We consider here 12 crystals of space group Pm, whose lattice parameter a and minimum direct gap were computed with LAK in VASP and are listed in the table that follows.

```
crystal       a (Å)  minimum direct gap (eV)
AlIn3Sb4     7.6558                    0.268
AlIn3As4     7.0705                    0.729
AlIn3P4      6.7834                    1.918
Si7Sn        6.5442                    0.611
Si7Ge        6.4042                    0.998
Ti2SnPb3O9   5.8319                    2.673
AlIn3N4      5.6052                    0.954
Zn6WTeN8     5.4168                    2.019
ZnGa2SnN4    5.4049                    0.823
Na2AsPH8O10  5.3306                    4.966
GaIn2BN4     5.1530                    1.158
ScGa2BN4     5.0562                    2.812
```

The lattice parameter a and the minimum direct gap broadly move in opposite directions: where the one is larger, the other is usually smaller. Compare AlIn3P4 with ZnGa2SnN4. With 6.7834 Å against 5.4049 Å, AlIn3P4 has a larger lattice parameter a, yet its minimum direct gap of 1.918 eV is larger than the 0.823 eV of ZnGa2SnN4. The tendency is also broken by Ti2SnPb3O9 and GaIn2BN4. Of the two, Ti2SnPb3O9 has the larger lattice parameter a, 5.8319 Å as against 5.1530 Å, while its minimum direct gap (2.673 eV) is nonetheless larger than that of GaIn2BN4 (1.158 eV). Although the lattice parameter a of ZnGa2SnN4, 5.4049 Å, is close to that of Na2AsPH8O10, 5.3306 Å, their minimum direct gaps differ markedly, at 0.823 eV and 4.966 eV. The minimum direct gap ranges from 0.268 eV for AlIn3Sb4 to 4.966 eV for Na2AsPH8O10.